**Band gap and mean nearest-neighbour distance for a set of films with (11-20) faces that contain sulfur**

The table lists the band gap and mean nearest-neighbour distance of 14 films with (11-20) faces that contain sulfur. All values were calculated with PBEsol in GPAW 26.7.0.

| crystal | crystal structure | film | band gap (eV) | mean nearest-neighbour distance (Å) |
|---|---|---|---|---|
| LiNbS3(11-20) | R-3 | 12.3 Å | 1.0 | 2.34 |
| Na3LiS4(11-20) | P-6m2 | 10.8 Å | 1.1 | 2.42 |
| Pb2SeS(11-20) | R-3m | 4.2 Å | 1.6 | 2.72 |
| CdHgTeS(11-20) | – | 8 Å, Te at the surface | 1.4 | 2.57 |
| CsLiS(11-20) | P6_3/mmc | 4.3 Å | 2.0 | 2.59 |
| La2SO2(11-20) | P-3m1 | 8.0 Å | 2.5 | 2.41 |
| LuCuS2(11-20) | P3m1 | 3.8 Å | 2.0 | 2.30 |
| SnPbSeS(11-20) | R3m | 6.3 Å | 0.3 | 2.64 |
| Zn2SeS(11-20) | P3m1 | 5.8 Å | 2.5 | 2.30 |
| S(11-20) | Pm-3m | 5.3 Å | 0.0 | 2.41 |
| AlTlSeS(11-20) | R3m | 5.5 Å | 2.0 | 2.48 |
| CsLuS2(11-20) | R-3m | 4.0 Å | 2.9 | 2.78 |
| Zn4Te2SeS(11-20) | P3m1 | 10.2 Å | 1.7 | 2.43 |
| KCrS2(11-20) | R-3m | 5.4 Å | 0.0 | 2.47 |

The band gap and the mean nearest-neighbour distance showed no clear relation in this table.